## Crystals that contain nitrogen: effective hole mass, band gap and elastic constant C12

Here we compare 10 crystals that contain nitrogen by their effective hole mass, band gap and elastic constant C12. All values come from calculations with PBE in Quantum ESPRESSO.

| crystal | structure | hole mass (mₑ) | band gap (eV) | C12 (GPa) |
|---|---|---|---|---|
| B2PN | P-4m2 | 0.3 | 0.501 | 37 |
| Mg4HfN4 | P-43m | 1.2 | 2.275 | 77 |
| MgSnN2 | I-42d | 0.3 | 1.001 | 97 |
| Sc4InN5 | I4/m | 0.4 | 1.008 | 102 |
| ZnSiN2 | R3m | 0.5 | 0.627 | 110 |
| Sc3GaN4 | P-43m | 2.5 | 1.952 | 120 |
| Y2ScAlN4 | R-3m | 0.4 | 0.327 | 122 |
| YAlN2 | P-6m2 | 0.2 | 0.307 | 158 |
| AlB2PN2 | P3m1 | 0.4 | 0.780 | 160 |
| InB3N4 | P-43m | 1.0 | 3.421 | 171 |

Knowing the elastic constant C12 of a crystal in this table tells us little about its effective hole mass. Sc3GaN4 and Y2ScAlN4 have nearly the same elastic constant C12 (120 GPa and 122 GPa) but clearly different effective hole masses (2.5 mₑ and 0.4 mₑ).

The band gaps here come from PBE, which usually gives smaller values than measurements do.